Crystals that contain manganese: calculated shear modulus and orbital moment of the most magnetic element

The table below lists the shear modulus and orbital moment of the most magnetic element of 11 crystals that contain manganese, which I calculated with PBEsol in VASP.

| crystal | structure | shear modulus (GPa) | orbital moment of the most magnetic element (μB) |
|---|---|---|---|
| RbMnSb | P4/nmm | 14 | 0.052 |
| KMnSb | P4/nmm | 16 | 0.046 |
| MnFe | CsCl type | 112 | 0.032 |
| MnTe | zinc blende | 9 | 0.031 |
| MnCo2Ge | Heusler | 104 | 0.016 |
| MnCo | CsCl type | 114 | 0.013 |
| SrMnSO6 | P312 | 63 | -0.019 |
| SrMnSeO6 | P312 | 56 | -0.020 |
| BaSrMn2F12 | R-3m | 26 | -0.022 |
| SrMnWO6 | P312 | 46 | -0.023 |
| La2MnCdO6 | R-3 | 37 | -0.027 |

The lowest shear modulus belonged to MnTe (9 GPa) and the highest shear modulus to MnCo (114 GPa). I could not see any clear link between the shear modulus and the orbital moment of the most magnetic element in these results.